# The density, volume per atom and density of states near the Fermi level of crystals of space group Cmmm that contain nitrogen, calculated

This table holds density, volume per atom and density of states near the Fermi level of 14 crystals of space group Cmmm that contain nitrogen, all worked out by calculation in the unnamed code with PBEsol.

| crystal | density (g/cm³) | volume per atom (Å³) | DOS within 0.2 eV of the Fermi level (states/eV per atom) |
|---|---|---|---|
| Y3ZrN4 | 6.4 | 13.5 | 0.145 |
| TaNF | 9.4 | 12.6 | 0.431 |
| Zr4CN3 | 7.2 | 12.0 | 0.296 |
| Hf4CN3 | 13.7 | 11.6 | 0.268 |
| ZrHf3N4 | 12.3 | 11.5 | 0.319 |
| Zr3NbN4 | 7.7 | 11.4 | 0.374 |
| Zr3MoN4 | 7.8 | 11.3 | 0.317 |
| Hf3NbN4 | 12.7 | 11.2 | 0.359 |
| ZrHf2WN4 | 12.9 | 11.1 | 0.335 |
| ZrHfV2N4 | 8.6 | 10.3 | 0.727 |
| NbMo3N4 | 9.1 | 10.0 | 0.615 |
| Mn2Co2N | 8.1 | 9.9 | 0.724 |
| HfTi3N4 | 8.0 | 9.9 | 0.419 |
| Ti3NbN4 | 6.3 | 9.6 | 0.419 |

At the top of the range in density stands Hf4CN3, with 13.7 g/cm³. At the bottom stands Ti3NbN4, with 6.3 g/cm³. The density and the volume per atom show no obvious connection here. The density follows from two quantities: the mean atomic mass and the volume per atom. Their ratio, in u per Å³, times 1.6605 gives g/cm³.